Computed density, volume per atom and band gap of crystals that contain tellurium

The table lists the density, volume per atom and band gap of 10 crystals that contain tellurium. All values were calculated with HSE06 in the unnamed code.

```
crystal,density (g/cm³),volume per atom (Å³),band gap (eV)
Ag3Te2C3SN3 (Cm),3.4,27.86,2.96
MgTe (NiAs type),4.8,26.09,1.50
Ga2CuAgTe2S2 (C2),5.3,24.51,1.37
Al6Ag2AsP3Te4 (Fmm2),4.3,25.55,1.30
ZnInPTe (R3m),5.2,27.25,1.24
CdAg2SnTe3S (Cc),5.7,31.57,0.61
AlAgTe2 (P3m1),6.0,26.89,0.54
SiTe2 (CdI2 type),5.3,29.57,0.00
HgSn2Te2Se (I4/mmm),7.2,29.74,0.00
HgPb2Te2Se (I4/mmm),8.1,32.25,0.00
```

Where the band gap was larger, the density was mostly lower. An example that did not follow was AlAgTe2 against SiTe2. The band gap was 0.54 eV for AlAgTe2 and 0.00 eV for SiTe2, yet the density of AlAgTe2 (6.0 g/cm³) was higher than that of SiTe2 (5.3 g/cm³). The 5 crystals that contain silver averaged 4.9 g/cm³ in density, while all other crystals averaged 6.1 g/cm³. The density ranged from 3.4 g/cm³ for Ag3Te2C3SN3 to 8.1 g/cm³ for HgPb2Te2Se.